# Calculated volume per atom, transverse speed of sound, Poisson's ratio and formation energy of crystals of space group Imm2

We calculated the volume per atom, transverse speed of sound, Poisson's ratio and formation energy of 10 crystals of space group Imm2 at the MACE-MPA-0 level with MACE 0.3.16. The values are listed in the table below.

| crystal | volume per atom (Å³) | transverse speed of sound (km/s) | Poisson's ratio | formation energy (eV/atom) |
|---|---|---|---|---|
| AlCuAg | 14.72 | 1.737 | 0.394 | −0.104 |
| CoNi2Si3Ge3 | 14.47 | 2.669 | 0.358 | −0.252 |
| Ni3Au | 12.80 | 2.183 | 0.346 | 0.159 |
| GaIn2BiSb2 | 34.91 | 1.666 | 0.320 | −0.072 |
| Al2In3P5 | 24.08 | 3.096 | 0.308 | −0.386 |
| TiV2W3N6 | 9.48 | 3.708 | 0.308 | −0.724 |
| Zn7SeS6 | 20.68 | 2.699 | 0.307 | −0.799 |
| MnCrTe2 | 23.38 | 1.857 | 0.298 | −0.109 |
| HfTi3NbN5 | 10.34 | 4.047 | 0.287 | −1.622 |
| Sr6GeSnO2 | 26.64 | 2.614 | 0.225 | −1.516 |

HfTi3NbN5 shows the highest transverse speed of sound of all entries, 4.047 km/s. At the other end of the range lies GaIn2BiSb2, with 1.666 km/s. In most cases, a crystal whose formation energy is higher has a transverse speed of sound that is lower. A comparison of Al2In3P5 and Sr6GeSnO2 runs against this tendency. Al2In3P5 has the higher formation energy of the two (−0.386 eV/atom against −1.516 eV/atom), while its transverse speed of sound (3.096 km/s) is higher than that of Sr6GeSnO2 (2.614 km/s).